Calculated lattice parameter c and density of states near the Fermi level of crystals of space group P-3m1 that contain phosphorus

Calculations with LDA in VASP provided the lattice parameter c and density of states near the Fermi level of 6 crystals of space group P-3m1 that contain phosphorus, which are presented in the following table.

\begin{tabular}{lrr}
\hline
crystal & c (Å) & DOS within 0.2 eV of the Fermi level (states/eV per atom) \\
\hline
NaAg2Au2P4 & 12.5212 & 0.40 \\
In2BAsP2 & 12.2159 & 0.42 \\
Ge2P2Te & 9.9329 & 0.42 \\
AlIn2AsP2 & 9.4033 & 0.43 \\
GaIn2AsP2 & 9.3613 & 0.46 \\
Ta2NbP3 & 8.6666 & 0.65 \\
\hline
\end{tabular}

On the whole, a larger lattice parameter c is accompanied by a lower density of states near the Fermi level. Among the crystals in the table, Ta2NbP3 has the highest density of states near the Fermi level, at 0.65 states/eV per atom, and NaAg2Au2P4 has the lowest density of states near the Fermi level, at 0.40 states/eV per atom.